Films with (10-10) faces: calculated density of states near the Fermi level and work function

For 18 films with (10-10) faces, the density of states near the Fermi level and work function were calculated with LDA in CP2K 2026.2. The results are given in the following table. Prior to these calculations, all structures were relaxed with PBE.

```
crystal          crystal structure    film  DOS within 0.2 eV of the Fermi level (states/eV per atom)  work function (eV)
CrGeTe2(10-10)               P-3m1  14.4 Å                                                       0.33                4.55
ZrN(10-10)               NiAs type  11.1 Å                                                       0.40                3.60
Zr2CN(10-10)                  R-3m   3.8 Å                                                       0.41                2.98
Al3Ni2(10-10)                P-3m1  10.5 Å                                                       0.43                4.64
CrSb(10-10)              NiAs type  10.4 Å                                                       0.46                5.04
VMoN2(10-10)              P6_3/mmc  12.1 Å                                                       0.48                5.09
TiAlC2(10-10)                 R-3m   4.4 Å                                                       0.49                3.95
Ti3CN2(10-10)                P-3m1   5.2 Å                                                       0.50                4.07
Zr2CO(10-10)                  R-3m   5.7 Å                                                       0.60                4.15
V3CN2(10-10)                 P-3m1   5.1 Å                                                       0.63                4.74
TiO(10-10)                   P-62m   7.3 Å                                                       0.76                3.54
V2AlC(10-10)              P6_3/mmc  10.1 Å                                                       0.82                4.03
TiCoSi(10-10)                P-62m  20.9 Å                                                       0.89                4.01
TiAl3Ni2(10-10)              P-3m1   4.8 Å                                                       0.90                4.53
LaZnNi(10-10)                P-62m   6.3 Å                                                       0.91                2.98
Sc2Pb(10-10)              P6_3/mmc   8.9 Å                                                       1.60                3.84
Ti2O(10-10)              CdI2 type   5.2 Å                                                       1.66                3.38
Ni(10-10)                      hcp   4.3 Å                                                       2.12                5.23
```

Comparing density of states near the Fermi level with work function across the table does not reveal a consistent trend. For TiAl3Ni2(10-10) and LaZnNi(10-10), the density of states near the Fermi level differs only slightly (0.90 states/eV per atom against 0.91 states/eV per atom), whereas the work function differs markedly (4.53 eV against 2.98 eV).